For 18 silicon-doped crystals, the change in volume per atom and maximum gap near the Fermi level below were computed with PBE+D3(BJ) using VASP 6.6.1.

| crystal | crystal structure | defect | change in volume (%) | max. gap near the Fermi level (eV) |
|---|---|---|---|---|
| Sb2Te2Se | R3m | Si-doped, cell of 35 atoms | -1.271 | 0.218 |
| GaInSe2 | P-6m2 | Si-doped, cell of 32 atoms | 0.039 | 0.229 |
| Bi4I3Br | Cm | Si-doped, cell of 24 atoms | -2.074 | 0.237 |
| BiSb3Te2Se4 | Pm | Si-doped, cell of 30 atoms | -1.891 | 0.242 |
| Sb2TeSeS | R3m | Si-doped, cell of 35 atoms | -0.301 | 0.251 |
| GeP | C2/m | Si-doped, cell of 36 atoms | -0.483 | 0.308 |
| Al4TeSe2S | P3m1 | Si-doped, +0.75% biaxial strain in the (0001) plane, cell of 32 atoms | -0.616 | 0.325 |
| Ga4Te2SeS | P3m1 | Si-doped, cell of 32 atoms | -0.405 | 0.379 |
| TiPI | P3m1 | Si-doped, cell of 27 atoms | -1.312 | 0.495 |
| GaSe | P-6m2 | Si-doped, cell of 32 atoms | -0.289 | 0.517 |
| B3PN2 | R32 | Si-doped, cell of 36 atoms | 4.449 | 0.634 |
| Ga3InSe3S | P3m1 | Si-doped, cell of 32 atoms | -1.911 | 0.769 |
| GaInS2 | R3m | Si-doped, cell of 28 atoms | -0.078 | 0.815 |
| Ga3InS4 | P3m1 | Si-doped, cell of 32 atoms | -0.697 | 1.039 |
| BiSbBr6 | R3 | Si-doped, cell of 32 atoms | -2.458 | 1.140 |
| AlAsSe2S2 | P-4 | Si-doped, cell of 24 atoms | -2.860 | 1.151 |
| AsPN2F4 | Cm | Si-doped, cell of 24 atoms | 11.927 | 1.405 |
| GaP | zinc blende | Si-doped, cell of 32 atoms | 0.496 | 1.463 |

No clear link between maximum gap near the Fermi level and change in volume per atom appears in these values. Of all entries, Si-doped GaP has the largest maximum gap near the Fermi level, at 1.463 eV, while Si-doped Sb2Te2Se has the smallest, at 0.218 eV.